All values in this table were calculated with RPBE, using SIESTA 5.4.2. It covers the volume per atom and maximum zone-centre phonon frequency without LO shift of 9 elemental crystals.

```json
[
  {"crystal": "Si (diamond)", "volume per atom (Å³)": 20.85, "max. phonon at Γ, no LO shift (cm⁻¹)": 512.38},
  {"crystal": "Si (R-3)", "volume per atom (Å³)": 18.60, "max. phonon at Γ, no LO shift (cm⁻¹)": 466.80},
  {"crystal": "Li (hcp)", "volume per atom (Å³)": 20.59, "max. phonon at Γ, no LO shift (cm⁻¹)": 322.91},
  {"crystal": "Al (hcp)", "volume per atom (Å³)": 16.77, "max. phonon at Γ, no LO shift (cm⁻¹)": 294.46},
  {"crystal": "Ru (hcp)", "volume per atom (Å³)": 14.00, "max. phonon at Γ, no LO shift (cm⁻¹)": 240.21},
  {"crystal": "Pd (hcp)", "volume per atom (Å³)": 15.80, "max. phonon at Γ, no LO shift (cm⁻¹)": 192.77},
  {"crystal": "Ir (hcp)", "volume per atom (Å³)": 14.79, "max. phonon at Γ, no LO shift (cm⁻¹)": 189.22},
  {"crystal": "Ti (hcp)", "volume per atom (Å³)": 17.98, "max. phonon at Γ, no LO shift (cm⁻¹)": 173.72},
  {"crystal": "Zr (hcp)", "volume per atom (Å³)": 24.02, "max. phonon at Γ, no LO shift (cm⁻¹)": 148.92}
]
```

Zr came out with the largest volume per atom, 24.02 Å³. At the other end, Ru gave 14.00 Å³. The data showed no consistent trend between the maximum zone-centre phonon frequency without LO shift and the volume per atom.

With RPBE, calculated volumes were usually somewhat above measured ones, and densities correspondingly somewhat below.